On the density, elastic constant C44 and mean nearest-neighbour distance of crystals that contain boron

For 8 crystals that contain boron, the density, elastic constant C44 and mean nearest-neighbour distance were computed with UPET 0.3.1 using PET-OMat-S. The values are collected in the table below.

```json
[
  {"crystal": "Ga6BSb4As3 (R3m)", "density (g/cm³)": 5.281, "C44 (GPa)": 30.2, "mean nearest-neighbour distance (Å)": 2.475},
  {"crystal": "Hf4BS2N (P-3m1)", "density (g/cm³)": 10.974, "C44 (GPa)": 125.1, "mean nearest-neighbour distance (Å)": 2.396},
  {"crystal": "Cr6SiSnB (P-6)", "density (g/cm³)": 7.046, "C44 (GPa)": 69.5, "mean nearest-neighbour distance (Å)": 2.296},
  {"crystal": "AlGa2B2P5 (R3m)", "density (g/cm³)": 3.343, "C44 (GPa)": 54.1, "mean nearest-neighbour distance (Å)": 2.146},
  {"crystal": "Fe5SnB2 (I4/mcm)", "density (g/cm³)": 7.629, "C44 (GPa)": 98.4, "mean nearest-neighbour distance (Å)": 2.125},
  {"crystal": "Fe5GeB2 (I4/mcm)", "density (g/cm³)": 7.659, "C44 (GPa)": 116.9, "mean nearest-neighbour distance (Å)": 2.114},
  {"crystal": "GaBO3 (R-3c)", "density (g/cm³)": 4.779, "C44 (GPa)": 66.7, "mean nearest-neighbour distance (Å)": 1.514},
  {"crystal": "AlBO3 (R-3c)", "density (g/cm³)": 3.500, "C44 (GPa)": 93.1, "mean nearest-neighbour distance (Å)": 1.500}
]
```

The highest elastic constant C44 in the table, 125.1 GPa, belongs to Hf4BS2N, whereas Ga6BSb4As3 has the lowest, 30.2 GPa. Broadly speaking, density and elastic constant C44 move together: the crystals whose density is higher mostly show a higher elastic constant C44. Counter to this trend, the density of Ga6BSb4As3 (5.281 g/cm³) is higher than that of AlBO3 (3.500 g/cm³), and yet the elastic constant C44 of Ga6BSb4As3 (30.2 GPa) is lower than that of AlBO3 (93.1 GPa). Of the crystals listed, 3 contain gallium. Their mean elastic constant C44 is 50.3 GPa, against 100.6 GPa for the remainder. These results do not settle whether every crystal in the list can be made, and some of them have been described only on paper.